Computed maximum gap near the Fermi level and distance to the site's neighbours across point defects in crystals that contain sulfur

Table of maximum gap near the Fermi level and distance to the site's neighbours, calculated with PBE in VASP, covering 21 point defects in crystals that contain sulfur.

\begin{tabular}{lrrrr}
\hline
crystal & crystal structure & defect & max. gap near the Fermi level (eV) & mean distance to neighbours (Å) \\
\hline
Cd4TeS3 & Amm2 & 8.33\% I & 0.22 & 3.07 \\
Cd3SeS2 & P3m1 & Mn-doped, cell of 36 atoms & 0.26 & 2.53 \\
Sn2SeS3 & Imm2 & P-doped, cell of 24 atoms & 0.26 & 2.61 \\
InAgS2 & I-42d & 12.5\% Zn & 0.28 & 2.42 \\
Cu2ZnSnS4 & I-4 & Pb-doped, cell of 32 atoms & 0.42 & 2.78 \\
CdS & NiAs type & Cl-doped, cell of 36 atoms & 0.48 & 2.94 \\
Cu3TeS3Cl & R3m & O-doped, +0.8\% biaxial strain in the (0001) plane, cell of 32 atoms & 0.50 & 1.98 \\
In2S3 & R-3c & Mg-doped, cell of 30 atoms & 0.58 & 2.61 \\
ZnCdSeS & R3m & Ga-doped, cell of 28 atoms & 0.65 & 2.55 \\
AlInS3 & R3c & Ge-doped, cell of 30 atoms & 0.67 & 2.57 \\
Sc2Ge2S5 & – & 20\% N, sheet & 0.69 & 2.48 \\
Zn4Te3S & P-43m & 12.5\% Cu & 0.77 & 2.53 \\
KZrCuS3 & Cmcm & Pb-doped, cell of 36 atoms & 0.80 & 2.68 \\
Mg2Zn2TeS3 & Amm2 & Al-doped, cell of 32 atoms & 1.00 & 2.41 \\
CaBe2CS & P3m1 & As-doped, +1.2\% biaxial strain in the (0001) plane, cell of 30 atoms & 1.12 & 2.27 \\
Zn2SeS & P-4m2 & In-doped, cell of 32 atoms & 1.14 & 2.62 \\
CdZnS2 & P-4m2 & 12.5\% In & 1.20 & 2.56 \\
Zn6SeS5 & P3m1 & 5\% Cl & 1.27 & 2.60 \\
ZnS & zinc blende & O-doped, cell of 32 atoms & 1.68 & 2.08 \\
AlAgS2 & I-42d & Ga-doped, cell of 32 atoms & 1.74 & 2.31 \\
Mg4Se3S & Pm-3m & Cl-doped, cell of 32 atoms & 1.95 & 2.91 \\
\hline
\end{tabular}

The largest distance to the site's neighbours in the table is that of Cd4TeS3 with 8.33% I (3.07 Å), the smallest that of O-doped Cu3TeS3Cl (1.98 Å). The maximum gap near the Fermi level does not follow the distance to the site's neighbours in any obvious way across these crystals. Mn-doped Cd3SeS2 and CdZnS2 with 12.5% In have nearly the same distance to the site's neighbours (2.53 Å and 2.56 Å) but clearly different maximum gaps near the Fermi level (0.26 eV and 1.20 eV).